### Computed transverse speed of sound, shear modulus and Poisson's ratio for crystals of space group Immm

Calculations with r2SCAN in the unnamed plane-wave code have now been completed for 10 crystals of space group Immm, and the table presents the resulting transverse speed of sound, shear modulus and Poisson's ratio.

| crystal | transverse speed of sound (km/s) | shear modulus (GPa) | Poisson's ratio |
|---|---|---|---|
| Sc4AlN5 | 6.23 | 165 | 0.200 |
| Sc4GaN5 | 5.52 | 147 | 0.221 |
| Sc4InN5 | 5.30 | 146 | 0.214 |
| PdW2B2 | 3.03 | 134 | 0.312 |
| VPt2 | 2.69 | 123 | 0.302 |
| Ir3RuO8 | 3.21 | 109 | 0.336 |
| Ni2Mo | 3.23 | 102 | 0.324 |
| Al2InFe3Co6 | 3.57 | 102 | 0.266 |
| Y2AlN3 | 4.25 | 97 | 0.272 |
| VPd2 | 2.81 | 81 | 0.331 |

The highest transverse speed of sound in the table belongs to Sc4AlN5 (6.23 km/s), the lowest to VPt2 (2.69 km/s). Crystals with a higher transverse speed of sound tend to have a lower Poisson's ratio, although the relation is not strict. The comparison of Ir3RuO8 with VPt2 runs against this tendency. Although the transverse speed of sound of Ir3RuO8 is higher, at 3.21 km/s compared with 2.69 km/s, its Poisson's ratio of 0.336 is higher than the 0.302 of VPt2. For the series Sc4AlN5 6.23 km/s, Sc4GaN5 5.52 km/s, Sc4InN5 5.30 km/s, which changes one element down a group, the transverse speed of sound diminishes at each step without interruption.